For 8 films that contain iron, the density of states near the Fermi level, work function and maximum atomic spin moment given here were computed at the AM05 level using SIESTA 5.4.2. Structural relaxation was carried out beforehand with PBE, and the resulting structures were used without further change.

```
crystal          crystal structure                     film  DOS within 0.2 eV of the Fermi level (states/eV per atom)  work function (eV)  max. spin moment of an atom (μB)
FeNi2(110)                  I4/mmm                    3.6 Å                                                      1.230               4.453                               3.0
FeSb2(001)                       –   8 Å, Fe at the surface                                                      1.032               4.154                               2.5
Fe3Co2Sb10(001)                  –   8 Å, Co at the surface                                                      1.026               4.216                               1.5
Fe2Ni2Pt(001)                    –  13 Å, Pt at the surface                                                      0.963               4.805                               2.9
Fe2Ni2Pd(001)                    –  13 Å, Pd at the surface                                                      0.947               4.341                               2.9
FePd(110)                   P4/mmm                    9.6 Å                                                      0.901               4.354                               3.2
Fe4Co(001)                  I4/mmm                   21.4 Å                                                      0.875               3.445                               3.1
CrFeTe2(010)                  Imm2                   17.1 Å                                                      0.793               4.430                               4.1
```

The highest density of states near the Fermi level in the table belongs to FeNi2(110) (1.230 states/eV per atom), and the lowest to CrFeTe2(010) (0.793 states/eV per atom). There is a general tendency for the density of states near the Fermi level to decrease as the maximum atomic spin moment increases, with some departures from it. A case that does not fit is the comparison of FeNi2(110) (maximum atomic spin moment 3.0 μB, density of states near the Fermi level 1.230 states/eV per atom) with Fe3Co2Sb10(001) (maximum atomic spin moment 1.5 μB, density of states near the Fermi level 1.026 states/eV per atom), where the larger maximum atomic spin moment is accompanied by a higher density of states near the Fermi level.